# Point defects in crystals that contain arsenic and their calculated distance to the site's neighbours and change in volume per atom

The following table holds calculated values. It gives the distance to the site's neighbours and change in volume per atom for 12 point defects in crystals that contain arsenic. The calculations used PBEsol in GPAW.

```
crystal,crystal structure,defect,mean distance to neighbours (Å),change in volume (%)
Ga3AgAs2Se2,P-4m2,"Ca-doped, cell of 32 atoms",2.789,2.6
AlGa4As5,I-4,"Sn-doped, cell of 40 atoms",2.623,2.1
AlGa5As6,P3m1,"In-doped, cell of 36 atoms",2.599,1.1
K5AuAs2,P6_3/mmc,"Ge-doped, cell of 32 atoms",2.461,0.9
GaAs,Pa-3,12.5% Ge,2.534,0.9
In4SbAs3,P-43m,"Sn-doped, cell of 32 atoms",2.729,0.0
CdSnAs2,I-42d,25% Al,2.492,-0.7
Ga5InAs6,Pmm2,"Fe-doped, cell of 24 atoms",2.378,-0.9
In2AsP,P-4m2,25% Cd,2.571,-1.0
Ga2In2SbAs3,R3m,"Fe-doped, cell of 32 atoms",2.410,-1.2
SrCaAsI,Pmm2,"25% Ag, +1% biaxial strain in the (001) plane",2.449,-1.3
Ge3As4,I-43d,"Al-doped, cell of 28 atoms",2.492,-1.6
```

As a rule, a larger distance to the site's neighbours goes with a larger change in volume per atom in this table. Compare In2AsP with 25% Cd with Ge-doped K5AuAs2. The distance to the site's neighbours is larger for In2AsP with 25% Cd (2.571 Å against 2.461 Å). The change in volume per atom is smaller for In2AsP with 25% Cd (-1.0 % against 0.9 %). This runs against the tendency.